I ran PBEsol calculations in VASP for 10 crystals that contain tellurium and collected their entropy at 298 K, Grüneisen parameter and Poisson's ratio in the table below.

| crystal | structure | entropy at 298 K (J/(K·mol of atoms)) | Grüneisen parameter at 300 K | Poisson's ratio |
|---|---|---|---|---|
| HfGeTe | P4/nmm | 37 | 1.659 | 0.2366 |
| MgCd2TeS2 | P3m1 | 37 | 0.423 | 0.3601 |
| Ca2TeSe | P4/mmm | 39 | 1.596 | 0.2356 |
| SrAgTeF | P4/nmm | 41 | 1.741 | 0.3101 |
| ZnGa2Te4 | I-4 | 42 | 0.678 | 0.2436 |
| Zn3HgTe4 | P-43m | 44 | 0.826 | 0.3137 |
| MgCd3Te4 | P-4m2 | 45 | 0.507 | 0.3498 |
| BeHg3Te4 | P-43m | 46 | 0.780 | 0.3307 |
| Ba3SrTe4 | Pm-3m | 49 | 1.470 | 0.2632 |
| KAuTe | P6_3/mmc | 50 | 1.424 | 0.2766 |

MgCd2TeS2 has the highest Poisson's ratio in the table, 0.3601, and Ca2TeSe has the lowest Poisson's ratio, 0.2356. Sorting by Poisson's ratio roughly reverses the order by Grüneisen parameter, since higher Poisson's ratios tend to come with smaller Grüneisen parameters. SrAgTeF and ZnGa2Te4 go against this. SrAgTeF has the higher Poisson's ratio of the two, 0.3101 compared with 0.2436, but its Grüneisen parameter, 1.741, is larger than the 0.678 of ZnGa2Te4. Similar Poisson's ratio does not mean similar Grüneisen parameter here: SrAgTeF (0.3101, 1.741) and Zn3HgTe4 (0.3137, 0.826).